The change in volume per atom and distance to the site's neighbours of silicon-doped crystals that contain antimony

In this example, VASP and PBE were used to calculate the change in volume per atom and distance to the site's neighbours for 19 silicon-doped crystals that contain antimony, and the results are collected in the table below.

```
crystal      crystal structure                                                               defect  change in volume (%)  mean distance to neighbours (Å)
AlGaBiSb                   R3m                                           Si-doped, cell of 28 atoms                -2.697                            2.466
GaIn5SbP5                 P3m1                                           Si-doped, cell of 48 atoms                -0.077                            2.391
GaSb                       R3m  Si-doped, −1.5% biaxial strain in the (111) plane, cell of 32 atoms                 0.378                            2.647
ScNiSb            half-Heusler                                           Si-doped, cell of 24 atoms                -1.616                            2.558
Al2SbP                    Ima2                                           Si-doped, cell of 32 atoms                 0.518                            2.471
Al3GaSb2As2               Fmm2                                           Si-doped, cell of 32 atoms                -0.012                            2.555
Al3BSb2As2                Pmm2                                           Si-doped, cell of 32 atoms                 2.422                            2.605
Sr3SbN                   Pm-3m                                           Si-doped, cell of 35 atoms                -0.671                            3.627
Al2GaSb3                  Imm2                                           Si-doped, cell of 30 atoms                -1.859                            2.463
Al3InSb2AsP               Pmm2                                           Si-doped, cell of 32 atoms                -0.134                            2.491
Al2Ga4SbAs5               P3m1                                           Si-doped, cell of 36 atoms                -0.431                            2.432
AlGa3SbAs3                P3m1                                           Si-doped, cell of 32 atoms                -0.044                            2.462
Ga2SbP                   P-4m2                                           Si-doped, cell of 32 atoms                 0.139                            2.446
InSb               zinc blende                                           Si-doped, cell of 32 atoms                -0.961                            2.676
Al3Ga3SbAs5               P3m1                                           Si-doped, cell of 36 atoms                -0.534                            2.426
In4SbAs2P                  R3m                                           Si-doped, cell of 32 atoms                -1.906                            2.602
Al2In3SbAs4                R3m                                           Si-doped, cell of 30 atoms                 0.250                            2.538
B2SbAs                     R3m                                           Si-doped, cell of 28 atoms                -2.804                            2.052
SbAs4                     C2/m                                           Si-doped, cell of 30 atoms                -1.329                            2.873
```

Next, look at distance to the site's neighbours against change in volume per atom. Here the values do not follow any clear pattern. Even with almost the same distance to the site's neighbours, 2.558 Å for Si-doped ScNiSb and 2.605 Å for Si-doped Al3BSb2As2, these two crystals differ clearly in change in volume per atom, at -1.616 % and 2.422 %. A quick scan shows that the distance to the site's neighbours ranges from 2.052 Å for Si-doped B2SbAs up to 3.627 Å for Si-doped Sr3SbN.